**A table of transverse speed of sound, elastic constant C44, elastic constant C11 and elastic constant C12 for crystals of two elements**

This table brings together 16 crystals of two elements and their transverse speed of sound, elastic constant C44, elastic constant C11 and elastic constant C12. The numbers come from WC calculations run in GPAW.

```
crystal              transverse speed of sound (km/s)  C44 (GPa)  C11 (GPa)  C12 (GPa)
Mg2C (antifluorite)                              5.73      56.62      284.3      -0.30
LiI (rock salt)                                  1.88      14.59       44.5      12.87
CeS (rock salt)                                  2.81      25.44      261.9      15.02
BaS (rock salt)                                  2.46      18.43      106.1      16.73
LiPb (CsCl type)                                 1.33      17.52       50.4      28.92
MgTe (wurtzite)                                  1.70       9.66       52.1      30.91
HgTe (zinc blende)                               1.32      20.33       52.2      36.85
ZnTe (zinc blende)                               2.06      32.64       72.2      40.65
MgSe (zinc blende)                               2.12      21.93       58.6      42.43
SiSn (zinc blende)                               2.91      47.79       98.7      43.75
GaAs (wurtzite)                                  2.80      33.08      131.2      47.43
AlAs (wurtzite)                                  3.21      30.85      128.6      50.88
SiGe (zinc blende)                               3.78      68.54      137.8      53.72
ZrZn3 (Cu3Au type)                               2.62      77.30      145.2      90.72
VZn3 (Cu3Au type)                                3.10      96.80      199.4     101.20
MnFe (CsCl type)                                 3.59     173.96      330.3     220.66
```

Of all the crystals in the table, Mg2C has the highest transverse speed of sound at 5.73 km/s, while HgTe has the lowest transverse speed of sound at 1.32 km/s. The elastic constant C11 and the transverse speed of sound mostly go up together in this table: a higher elastic constant C11 usually comes with a higher transverse speed of sound. Not all crystals follow this pattern. The elastic constant C11 is higher for CeS (261.9 GPa) than for AlAs (128.6 GPa), whereas the transverse speed of sound of CeS (2.81 km/s) is lower than that of AlAs (3.21 km/s). Comparing HgTe with LiI gives a further exception. Although HgTe has the higher elastic constant C11 of the two (52.2 GPa versus 44.5 GPa), its transverse speed of sound is lower: 1.32 km/s for HgTe and 1.88 km/s for LiI. Taking the 3 crystals that contain tellurium on their own, their transverse speed of sound averages 1.69 km/s. For the remaining crystals the mean is 2.95 km/s.